# Calculated electronic permittivity, static permittivity, volume per atom and density of crystals of space group Pm-3m that contain oxygen

The electronic permittivity, static permittivity, volume per atom and density of 6 crystals of space group Pm-3m that contain oxygen were obtained from r2SCAN calculations run in the unnamed code, and the results are tabulated here.

| crystal | electronic relative permittivity | static relative permittivity | volume per atom (Å³) | density (g/cm³) |
|---|---|---|---|---|
| Li8S3O | 3.5 | 10.6 | 13.4 | 1.736 |
| Li8SO3 | 3.1 | 9.5 | 9.7 | 1.925 |
| Na3ClO | 2.7 | 14.8 | 17.8 | 2.245 |
| SrCa3O4 | 3.5 | 18.2 | 14.7 | 3.834 |
| Mg3ZnO4 | 3.4 | 12.3 | 9.4 | 4.461 |
| Sr3CaO4 | 3.5 | 39.2 | 16.4 | 4.643 |

Where the static permittivity was higher, the volume per atom was usually larger too. One counterexample was SrCa3O4, whose static permittivity of 18.2 was higher than that of Na3ClO, at 14.8. Its volume per atom, 14.7 Å³, was nevertheless smaller than the 17.8 Å³ found for Na3ClO.